# Computed electron affinity, minimum direct gap and ionisation energy of single layers that contain oxygen

For 12 single layers that contain oxygen, the electron affinity, minimum direct gap and ionisation energy were obtained from HSE06 calculations carried out in VASP, and the results are compiled below. Prior to these calculations, all structures were relaxed with PBE.

```
crystal    electron affinity (eV)  minimum direct gap (eV)  ionisation energy (eV)
PtO2                          5.1                      3.9                   8.383
CuAuO4F2                      5.9                      2.1                   8.060
CuAuBr2O4                     5.9                      1.6                   7.437
WO2                           5.1                      2.6                   7.033
AgPb4ClO4                     2.5                      3.9                   6.362
Bi4Te3O3                      4.6                      1.1                   5.625
La2Se2O                       4.2                      1.0                   5.212
GePbO2                        1.9                      3.7                   5.162
Y2Se2O                        4.3                      0.9                   5.130
CaO                           1.2                      3.6                   4.798
SrGeO2                        1.0                      3.2                   3.902
BaGeO2                        0.9                      2.8                   3.545
```

As a general tendency, crystals whose electron affinity is larger also have a higher ionisation energy. An exception is provided by CuAuBr2O4 and PtO2: CuAuBr2O4 has the larger electron affinity (5.9 eV against 5.1 eV), yet its ionisation energy is lower (7.437 eV against 8.383 eV). Another deviation is observed for Y2Se2O relative to AgPb4ClO4. The electron affinity of Y2Se2O is larger, at 4.3 eV compared with 2.5 eV, whereas its ionisation energy is lower, at 5.130 eV compared with 6.362 eV. A mean ionisation energy of 4.203 eV is found for the 3 crystals that contain germanium, and of 6.449 eV for the others. Among the crystals listed, PtO2 exhibits the highest ionisation energy, at 8.383 eV, while BaGeO2 exhibits the lowest, at 3.545 eV.